## Summary of mean nearest-neighbour distance and density for crystals of space group P-4m2

For 18 crystals of space group P-4m2 we calculated the mean nearest-neighbour distance and density with PBEsol, running VASP 6.6.1, and the results are summarised below. The mean atomic mass is not a calculated result but follows from the formula.

| crystal | mean atomic mass (u) | mean nearest-neighbour distance (Å) | density (g/cm³) |
|---|---|---|---|
| GaAu2Sn2Bi | 151.68 | 2.84 | 10.4 |
| GaIn3Pt2 | 134.06 | 2.70 | 10.8 |
| Re2WMo5 | 129.50 | 2.56 | 14.0 |
| Ga2BiSb | 117.55 | 2.68 | 6.5 |
| Zr3In2Pb3N2 | 115.29 | 2.48 | 8.6 |
| Ca2Ga3Pb3 | 113.87 | 3.19 | 7.8 |
| NiPd2PtGe2 | 101.98 | 2.44 | 11.7 |
| AlGaIn2Sb4 | 101.67 | 2.71 | 5.3 |
| AlGa7Sb8 | 93.07 | 2.65 | 5.4 |
| Y3Ge2F | 71.83 | 2.60 | 5.2 |
| Al5GaAs6 | 54.51 | 2.46 | 4.0 |
| AlGaAsP | 50.65 | 2.39 | 3.9 |
| InSbO4 | 50.10 | 2.06 | 7.3 |
| Zn2NCl | 45.05 | 2.12 | 4.4 |
| NbAsO4 | 38.64 | 2.02 | 5.9 |
| NbGe3O8 | 36.57 | 1.88 | 6.0 |
| Li3Ti8O16 | 24.43 | 1.97 | 3.8 |
| Si3GeO8 | 23.74 | 1.62 | 2.2 |

- The mean nearest-neighbour distance ranges from 1.62 Å for Si3GeO8 to 3.19 Å for Ca2Ga3Pb3.
- In most cases a crystal with a larger mean nearest-neighbour distance also has a higher mean atomic mass.
- Compare AlGaIn2Sb4 and Re2WMo5: 2.71 Å against 2.56 Å for the mean nearest-neighbour distance, but 101.67 u against 129.50 u for the mean atomic mass, so the mean atomic mass of AlGaIn2Sb4 is lower despite its larger mean nearest-neighbour distance.
- Zr3In2Pb3N2 and Al5GaAs6 are close in mean nearest-neighbour distance, 2.48 Å against 2.46 Å, but not in mean atomic mass, 115.29 u against 54.51 u.